The table lists the volume per atom and density of 13 crystals that contain nitrogen, calculated with PBE in the unnamed plane-wave code. The mean atomic mass is not a calculated result but follows from the formula.

| crystal | volume per atom (Å³) | mean atomic mass (u) | density (g/cm³) |
|---|---|---|---|
| BN (Pmmm) | 6.31 | 12 | 3.3 |
| AlN (P6_3mc) | 10.66 | 20 | 3.2 |
| Si3N2 (P-3m1) | 14.27 | 22 | 2.6 |
| Ta2N (P-3m1) | 13.55 | 125 | 15.4 |
| GaAl3N4 (P4/mmm) | 8.77 | 26 | 4.9 |
| CaZr2N2 (P4/mmm) | 17.05 | 50 | 4.9 |
| WSiS2N (P4/mmm) | 14.45 | 58 | 6.7 |
| Mg2GeN3 (Cmc2_1) | 12.53 | 27 | 3.6 |
| Li3ZrN2 (R-3m) | 14.66 | 23 | 2.6 |
| Rh3N2 (P-3m1) | 15.29 | 67 | 7.3 |
| GaIn2N (R-3m) | 30.53 | 78 | 4.3 |
| SiN (wurtzite) | 9.93 | 21 | 3.5 |
| Mg3GeN (P6/mmm) | 22.92 | 32 | 2.3 |

The mean atomic mass and the volume per atom tend to rise together: a higher mean atomic mass usually goes with a larger volume per atom. Compare Ta2N and Mg3GeN: the mean atomic mass is 125 u for Ta2N and 32 u for Mg3GeN, while the volume per atom is 13.55 Å³ and 22.92 Å³. So the crystal with the higher mean atomic mass here has the smaller volume per atom. Of all entries, GaIn2N has the largest volume per atom (30.53 Å³) and BN the smallest (6.31 Å³).